# Density and minimum direct gap across crystals that contain strontium

r2SCAN calculations in GPAW gave the density and minimum direct gap listed here for 10 crystals that contain strontium. Mean atomic mass is fixed by the formula and is not a result of the calculations.

```
crystal,structure,density (g/cm³),minimum direct gap (eV),mean atomic mass (u)
Sr4Cl5F3,P-43m,3.32,5.801,48.73
SrCaZr2O6,Imm2,5.00,4.349,40.61
SrZrO3,P4mm,5.29,4.275,45.37
SrI2,fluorite,4.36,3.603,113.81
Sr2ZnWO6,Fm-3m,6.89,3.522,52.05
Ba2SrTi3O9,Pm,5.65,2.978,43.32
Sr2CaMoO6,Fm-3m,4.82,2.515,40.73
SrCaTe2,P4/mmm,4.51,2.079,95.72
SrHfO2,R3m,6.61,0.774,74.53
SrV2O6,Fm-3m,4.51,0.203,31.72
```

The minimum direct gap ranges from 0.203 eV for SrV2O6 to 5.801 eV for Sr4Cl5F3. No clear trend connects density with minimum direct gap in this table.